## Crystals that contain selenium: band gaps

The rows hold 9 crystals that contain selenium. Their band gaps are calculated values, obtained with HSE06+D3(BJ) in VASP. All crystal structures had been relaxed with PBE+D3(BJ) before these calculations. Unlike the other values, mean atomic mass is taken directly from the formula.

| crystal | mean atomic mass (u) | band gap (eV) |
|---|---|---|
| Hg3SeS2 (C2) | 124.14 | 1.6 |
| GaInSe2 (P3m1) | 85.62 | 1.1 |
| Na4SrSe2F2 (P4/mmm) | 41.72 | 2.3 |
| GeAsSe (Pnna) | 75.51 | 2.0 |
| In2TeSe (Cm) | 109.05 | 0.8 |
| GeSn3Se8 (P2/m) | 88.38 | 0.7 |
| GaInSeS (Pm) | 73.89 | 1.6 |
| Ga3InTeSe3 (P3m1) | 86.06 | 0.6 |
| K4SrSe2F2 (P4/mmm) | 48.88 | 2.1 |

Band gap and mean atomic mass run in opposite directions, as a rule. A larger band gap mostly comes with a lower mean atomic mass. Compare Hg3SeS2 with Ga3InTeSe3. The band gap is 1.6 eV for Hg3SeS2 and 0.6 eV for Ga3InTeSe3. The mean atomic mass is 124.14 u and 86.06 u. So Hg3SeS2 has the larger band gap and yet the higher mean atomic mass. Averaged over the 4 crystals that contain indium, the band gap is 1.0 eV. Over all other crystals it is 1.7 eV.